For 9 crystals of space group C2/m that contain oxygen, the table gives the density, band gap, mean nearest-neighbour distance and formation energy that VASP 6.6.1 yields at the PBEsol level. With PBEsol, calculated band gaps usually come out smaller than measured.

| crystal | density (g/cm³) | band gap (eV) | mean nearest-neighbour distance (Å) | formation energy (eV/atom) |
|---|---|---|---|---|
| HgGeO3 | 8.773 | 0.00 | 1.9243 | −1.0876 |
| LiInCo2O4 | 6.449 | 0.00 | 2.0647 | −1.1959 |
| Li2FeCoO4 | 5.034 | 0.00 | 1.9512 | −1.6172 |
| Li2CrCoO4 | 4.783 | 0.66 | 1.9606 | −1.8574 |
| NaLiMo2O4 | 6.047 | 0.00 | 2.0896 | −1.9334 |
| Al4CdSnO8 | 4.990 | 0.55 | 1.9057 | −2.2250 |
| LiLa3Au2O6 | 6.813 | 2.77 | 2.0582 | −2.4323 |
| BaW2O6 | 7.412 | 1.17 | 1.9933 | −2.4383 |
| Sr2HfTiO6 | 6.546 | 2.68 | 2.0836 | −3.3871 |

Crystals with a higher formation energy mostly have a smaller band gap. Li2CrCoO4 and NaLiMo2O4 run against this tendency: Li2CrCoO4 has the higher formation energy of the two (−1.8574 eV/atom against −1.9334 eV/atom), yet its band gap, 0.66 eV, is larger than that of NaLiMo2O4, 0.00 eV.